**Calculated bulk modulus, shear modulus, volume per atom and transverse speed of sound for crystals of three elements**

The table lists the bulk modulus, shear modulus, volume per atom and transverse speed of sound of 8 crystals of three elements. I calculated all values with MACE-MPA-0 in MACE 0.3.16.

\begin{tabular}{lrrrr}
\hline
crystal & bulk modulus (GPa) & shear modulus (GPa) & volume per atom (Å³) & transverse speed of sound (km/s) \\
\hline
Gd3GaO6 (R3) & 126.74 & 47 & 13.92 & 2.49 \\
LiNi3C (Pm-3m) & 167.28 & 65 & 10.60 & 3.27 \\
Co3NiCu4 (C2) & 161.95 & 73 & 11.44 & 2.88 \\
MnNi2Pt (Cmmm) & 196.88 & 85 & 12.98 & 2.68 \\
CaNiO2 (R-3m) & 146.14 & 89 & 11.53 & 4.34 \\
VCrNi8 (P4/m) & 204.32 & 93 & 11.14 & 3.30 \\
CoNi2Cu (Cmmm) & 192.43 & 93 & 11.15 & 3.23 \\
Ti3TaC4 (Pm-3m) & 299.56 & 220 & 10.43 & 5.45 \\
\hline
\end{tabular}

In this set, Gd3GaO6 has the largest volume per atom and Ti3TaC4 the smallest volume per atom, with values of 13.92 Å³ and 10.43 Å³. The transverse speed of sound and the volume per atom tend to move in opposite directions in this set. CaNiO2 does not follow this: its transverse speed of sound is higher than that of LiNi3C (4.34 km/s against 3.27 km/s), yet its volume per atom is larger (11.53 Å³ against 10.60 Å³).